# Calculated minimum direct gap and ionisation energy of films that contain nitrogen

For 12 films that contain nitrogen, the table gives the minimum direct gap and ionisation energy. The calculations used rev-vdW-DF2 as implemented in CP2K. We took the structures from earlier relaxations with PBEsol.

```
crystal	crystal structure	film	minimum direct gap (eV)	ionisation energy (eV)
TaNO(001)	C2/m	19.2 Å	1.9	6.27
ScAlN2(001)	I4_1/amd	8.4 Å	1.3	4.02
Sc4InN5(001)	I4/m	6.8 Å	1.2	4.18
CsCSN(100)	Pnma	7.9 Å	3.8	5.31
MgSiN2(110)	I-42d	4.9 Å	2.1	5.26
InAlN2(110)	I-42d	10.0 Å	1.2	5.50
Ga3AlN4(11-20)	P3m1	6.3 Å	2.0	6.11
Sc2InN3(10-10)	P-3m1	5.6 Å	0.4	4.14
CaScTlN2(11-20)	R3m	5.1 Å	1.1	3.93
Si3N4(0001)	P6_3/m	5.8 Å	2.3	6.36
MgSnN2(11-20)	P3m1	3.4 Å	1.4	5.85
Sc3In2N5(100)	C2/m	18.6 Å	0.2	4.08
```

- There is a tendency for the minimum direct gap to increase with the ionisation energy.
- The tendency does not hold for TaNO(001) and CsCSN(100). Although the ionisation energy of TaNO(001) is higher (6.27 eV against 5.31 eV), its minimum direct gap is smaller (1.9 eV against 3.8 eV).
- The 5 crystals that contain scandium have a mean minimum direct gap of 0.8 eV. The others have a mean of 2.1 eV.
- With almost equal ionisation energies (5.31 eV and 5.26 eV), CsCSN(100) and MgSiN2(110) still differ in minimum direct gap: 3.8 eV against 2.1 eV.